Below you will find 18 films with (100) faces, each with its mean nearest-neighbour distance and surface energy as calculated in SevenNet with SevenNet-l3i5+D3(BJ).

```
crystal          crystal structure    film  mean nearest-neighbour distance (Å)  surface energy (J/m²)
SiO2(100)                   rutile  14.7 Å                                1.751                  1.550
ZrSi3O8(100)                  Cmmm   9.1 Å                                1.776                  1.443
GeSnO4(100)                P-42_1m   4.7 Å                                1.809                  0.967
Ga2O3(100)                    C2/m  17.9 Å                                1.877                  0.723
CsNa2BO3(100)                 Pmmn  14.7 Å                                1.879                  0.873
ScTaO4(100)                  I-4m2   5.9 Å                                1.941                  1.194
ZrTiO4(100)                   Pmma   9.7 Å                                1.955                  1.029
MgZnF4(100)                   Cmmm   6.7 Å                                1.978                  0.607
YAl2N3(100)                 P2_1/m  16.7 Å                                1.981                  3.185
ZrO2(100)                   Pca2_1   5.3 Å                                2.029                  1.331
RbTlO(100)                  P4/nmm  12.7 Å                                2.369                  0.221
Zn5TeSe2S2(100)              I-4m2   8.1 Å                                2.374                  0.567
YClO(100)                   P4/nmm   7.8 Å                                2.413                  0.882
Mg5TeS4(100)                 I-4m2   4.1 Å                                2.417                  0.562
Cd3Br4F2(100)               I4/mmm  12.2 Å                                2.426                  0.198
Mg3Se2S(100)                 I-4m2   8.3 Å                                2.468                  0.702
GaInSbAs(100)                 Pmm2  10.9 Å                                2.586                  0.558
Sr3SiO(100)                   Pnma  14.1 Å                                2.654                  0.555
```

As a rough guide, the crystals whose mean nearest-neighbour distance is larger are mostly the ones whose surface energy is lower. An example that does not fit is YAl2N3(100), whose mean nearest-neighbour distance of 1.981 Å is larger than the 1.809 Å of GeSnO4(100), while its surface energy, at 3.185 J/m², is higher than the 0.967 J/m² of GeSnO4(100). ZrTiO4(100) and YAl2N3(100) have nearly the same mean nearest-neighbour distance (1.955 Å and 1.981 Å), but their surface energy differs clearly: 1.029 J/m² against 3.185 J/m².